The table lists the minimum direct gap, electron affinity and ionisation energy of 8 films with (111) faces. All values were calculated with PBE in Quantum ESPRESSO 7.5.

```
crystal        crystal structure                               film  minimum direct gap (eV)  electron affinity (eV)  ionisation energy (eV)
Si(111)                  diamond                    9.4 Å, H-capped                      1.7                   3.700                   4.841
C(111)                   diamond                    6.2 Å, H-capped                      2.9                   0.961                   3.858
Si4Cl(111)                     –  13 Å, H-capped, Cl at the surface                      1.5                   4.864                   5.748
SrH2(111)               fluorite                              6.8 Å                      3.2                   2.174                   4.362
Cs2SnCl6(111)              Fm-3m                             18.6 Å                      2.7                   4.152                   6.850
Ge(111)                  diamond                   13.3 Å, H-capped                      0.2                   4.228                   4.463
Li2O(111)           antifluorite                              5.3 Å                      2.9                   1.082                   3.934
K2PtBr6(111)               Fm-3m                              6.1 Å                      1.6                   4.724                   6.288
```

Sort the crystals by electron affinity. The minimum direct gap then mostly falls. So a larger electron affinity tends to mean a smaller minimum direct gap. Not every pair follows the trend. Take SrH2(111) and C(111), with an electron affinity of 2.174 eV and 0.961 eV. The minimum direct gap values are 3.2 eV and 2.9 eV. So the minimum direct gap of SrH2(111) is larger, against the trend.